Below are 19 crystals that contain hafnium with their volume per atom and formation energy. The values were calculated with PET-OMAD-S, using UPET.

| crystal | structure | volume per atom (Å³) | formation energy (eV/atom) |
|---|---|---|---|
| ZrHf | C2/m | 22.07 | -0.001 |
| Hf2TiN3 | P-3m1 | 10.71 | -1.928 |
| HfWSi | Ima2 | 16.02 | -0.485 |
| HfZnCu2Se4 | I-4 | 22.37 | -0.578 |
| ZrHfTi2Si4 | Pmmm | 15.72 | -0.573 |
| HfSi5N8 | Pm | 11.44 | -1.200 |
| ZrHfSi4 | Amm2 | 16.10 | -0.717 |
| HfTi2Nb3N6 | Pmm2 | 10.31 | -1.577 |
| Hf2Mo3N5 | R-3m | 10.45 | -0.922 |
| ZrHfTi2Nb2N6 | P3m1 | 10.47 | -1.686 |
| Hf3C2 | R3m | 14.70 | -0.817 |
| Hf2TiMoSi4 | Pmmm | 15.63 | -0.432 |
| Hf2SiGe3N8 | Cm | 10.84 | -0.684 |
| Hf2Ta2CN3 | P-6m2 | 11.22 | -1.311 |
| HfTi2N3 | I4/mmm | 10.11 | -1.936 |
| Hf4NbN5 | R-3m | 11.20 | -1.787 |
| HfTaAlC | P-3m1 | 15.16 | -0.653 |
| ZrHf2BC2 | P3m1 | 12.90 | -0.788 |
| Hf4TiTaNb2Si8 | Cmmm | 16.20 | -0.469 |

There is a tendency for the formation energy to be higher in crystals whose volume per atom is larger. Not every pair follows the tendency. HfZnCu2Se4 has a larger volume per atom than Hf2TiMoSi4 (22.37 Å³ against 15.63 Å³), yet its formation energy of -0.578 eV/atom is lower than the -0.432 eV/atom of Hf2TiMoSi4. The same kind of exception occurs for Hf4NbN5 and Hf2Mo3N5. Although Hf4NbN5 has the larger volume per atom of the two (11.20 Å³ against 10.45 Å³), its formation energy is lower: -1.787 eV/atom against -0.922 eV/atom. Hf2TiN3 and Hf2SiGe3N8 show that a similar volume per atom need not mean a similar formation energy: 10.71 Å³ and 10.84 Å³, but -1.928 eV/atom and -0.684 eV/atom. Of the crystals in the table, ZrHf has the highest formation energy, -0.001 eV/atom, and HfTi2N3 the lowest formation energy, -1.936 eV/atom. The mean formation energy is -1.448 eV/atom for the 9 crystals that contain nitrogen and -0.551 eV/atom for the remainder.